Distance to the site's neighbours and change in volume per atom of antimony-doped crystals that contain oxygen

We take 18 antimony-doped crystals that contain oxygen and compare their distance to the site's neighbours and change in volume per atom, calculated with PBEsol using VASP.

| crystal | crystal structure | defect | mean distance to neighbours (Å) | change in volume (%) |
|---|---|---|---|---|
| SiGe3O8 | R-3 | Sb-doped, cell of 24 atoms | 2.11 | 5.42 |
| Ge3PbO8 | Immm | Sb-doped, cell of 24 atoms | 2.02 | 5.23 |
| Ba2TiNbO6 | P4/mmm | Sb-doped, cell of 40 atoms | 2.20 | 3.80 |
| SiGe2SnO8 | Imm2 | Sb-doped, cell of 36 atoms | 2.04 | 3.59 |
| GeNi2O4 | spinel | Sb-doped, cell of 28 atoms | 2.01 | 3.47 |
| Cd2GeSnO6 | R3 | Sb-doped, cell of 40 atoms | 2.01 | 3.41 |
| La2SiO5 | P2_1/c | Sb-doped, cell of 32 atoms | 1.97 | 3.01 |
| TiO2 | P4_2/mnm | Sb-doped, cell of 24 atoms | 2.00 | 2.20 |
| GeSn3O8 | P2 | Sb-doped, cell of 24 atoms | 2.03 | 1.88 |
| IrRuO4 | Cmmm | Sb-doped, cell of 24 atoms | 2.01 | 1.75 |
| SiSn3O8 | R-3 | Sb-doped, cell of 24 atoms | 2.12 | 1.55 |
| KLaTi2O6 | P4/mmm | Sb-doped, cell of 40 atoms | 1.97 | 1.46 |
| La4Se3O4 | Amm2 | Sb-doped, cell of 33 atoms | 3.34 | 1.12 |
| ZrTiPb2O6 | P4mm | Sb-doped, cell of 40 atoms | 1.94 | 0.92 |
| CoSnO2 | R-3m | Sb-doped, cell of 28 atoms | 2.24 | 0.33 |
| LaCuTeO | P4/nmm | Sb-doped, cell of 32 atoms | 2.57 | 0.07 |
| Li2NbOsO6 | R-3 | Sb-doped, cell of 40 atoms | 2.01 | -0.25 |
| Ba2HfPbO6 | P4/mmm | Sb-doped, cell of 40 atoms | 2.02 | -0.29 |

The change in volume per atom spans from Sb-doped Ba2HfPbO6, at -0.29 %, to Sb-doped SiGe3O8, at 5.42 %. Sorting by distance to the site's neighbours does not put the change in volume per atom in any recognisable order. With distance to the site's neighbours values of 2.11 Å and 2.12 Å, Sb-doped SiGe3O8 and Sb-doped SiSn3O8 are close. Their changes in volume per atom, 5.42 % and 1.55 %, are far apart.